# Computed elastic constant C11 and transverse speed of sound, crystals that contain antimony

Calculated elastic constant C11 and transverse speed of sound for 7 crystals that contain antimony are tabulated here. Method: MACE-MPA-0, program: MACE 0.3.16. The atomic mass column is taken from the formula and was not calculated.

| crystal | C11 (GPa) | transverse speed of sound (km/s) | mean atomic mass (u) |
|---|---|---|---|
| Ba2SbPO6 (Fm-3m) | 174.48 | 2.777 | 52.34 |
| ScPdSb (half-Heusler) | 127.79 | 2.239 | 91.05 |
| Al5BSb6 (P3m1) | 89.90 | 2.398 | 73.02 |
| AlIn2Sb2P (I-4m2) | 87.35 | 2.160 | 88.52 |
| Al4Sb3P (P-43m) | 84.27 | 2.736 | 63.02 |
| Al4Bi2SbAs (P-4m2) | 77.98 | 1.996 | 90.32 |
| BaIn2SbP (P6_3mc) | 61.42 | 1.916 | 103.94 |

The transverse speed of sound and the elastic constant C11 tend to rise together, with some exceptions. Not every pair follows this. For Al4Sb3P the transverse speed of sound is 2.736 km/s, for ScPdSb it is 2.239 km/s, yet the elastic constant C11 of Al4Sb3P, at 84.27 GPa, is lower than the 127.79 GPa of ScPdSb. Of all entries, Ba2SbPO6 has the highest elastic constant C11 at 174.48 GPa, while BaIn2SbP has the lowest at 61.42 GPa.